## Maximum shift of a host atom, defect formation energy, outward shift of the neighbours and maximum gap near the Fermi level computed for silicon vacancies

This table lists the maximum shift of a host atom, defect formation energy, outward shift of the neighbours and maximum gap near the Fermi level of 17 silicon vacancies, calculated with r2SCAN in VASP 6.6.1.

```
crystal     crystal structure                                      defect  max. shift of a host atom (Å)  defect formation energy (eV)  mean outward shift of neighbours (Å)  max. gap near the Fermi level (eV)
HfTiSi2O8                  P3  Si vacancy (site 2 of 2), cell of 35 atoms                          1.922                        14.372                                -0.440                                2.76
Si6GeC5                  P31m  Si vacancy (site 3 of 3), cell of 35 atoms                          1.825                         3.080                                 0.059                                0.92
Si5SnN8                    Pm  Si vacancy (site 2 of 5), cell of 27 atoms                          1.477                         8.044                                -0.042                                2.19
LaScSi2O7                  C2                Si vacancy, cell of 32 atoms                          1.321                        13.202                                -0.156                                2.91
Si3Ge3N8                   Pm  Si vacancy (site 1 of 3), cell of 27 atoms                          0.834                        10.896                                 0.376                                2.23
Si8Ge7C                    C2  Si vacancy (site 3 of 4), cell of 31 atoms                          0.479                         2.885                                 0.479                                0.24
HfTi2Si3C6               P31m                Si vacancy, cell of 35 atoms                          0.442                         7.250                                 0.304                                0.95
Hf2Si3C5                 P3m1  Si vacancy (site 3 of 3), cell of 29 atoms                          0.370                         6.831                                 0.282                                0.37
Si5GeC6                  P3m1  Si vacancy (site 3 of 5), cell of 47 atoms                          0.325                         7.301                                 0.271                                0.72
Zn2Si2GeO8               C2/m                Si vacancy, cell of 25 atoms                          0.324                        12.724                                 0.233                                2.51
Zr3SiO8                 P-43m                Si vacancy, cell of 47 atoms                          0.294                        14.586                                 0.294                                2.90
YTaSi2O8                I-4m2  Si vacancy (site 1 of 2), cell of 35 atoms                          0.282                        14.178                                 0.097                                2.21
SiB3                     Imma  Si vacancy (site 2 of 2), cell of 31 atoms                          0.277                         2.893                                 0.234                                0.68
SiGe2                I4_1/amd                Si vacancy, cell of 29 atoms                          0.265                         3.231                                -0.261                                0.34
Si3SnO8                  Cmmm  Si vacancy (site 1 of 2), cell of 23 atoms                          0.263                        14.008                                 0.155                                3.88
SiO2                    I-42d                Si vacancy, cell of 23 atoms                          0.211                         7.297                                 0.104                                4.05
SrCaSi                   Pnma                Si vacancy, cell of 23 atoms                          0.164                         3.044                                 0.056                                0.59
```

Across the table, the defect formation energy mostly rises with the maximum gap near the Fermi level, though not in every case. The Si vacancy in SiO2 and the Si vacancy in YTaSi2O8 run against the tendency: with a maximum gap near the Fermi level of 4.05 eV against 2.21 eV, the Si vacancy in SiO2 has the larger maximum gap near the Fermi level, whereas its defect formation energy, 7.297 eV against 14.178 eV, is lower. Defect energies are given for neutral defects, with atoms exchanged with the pure elements.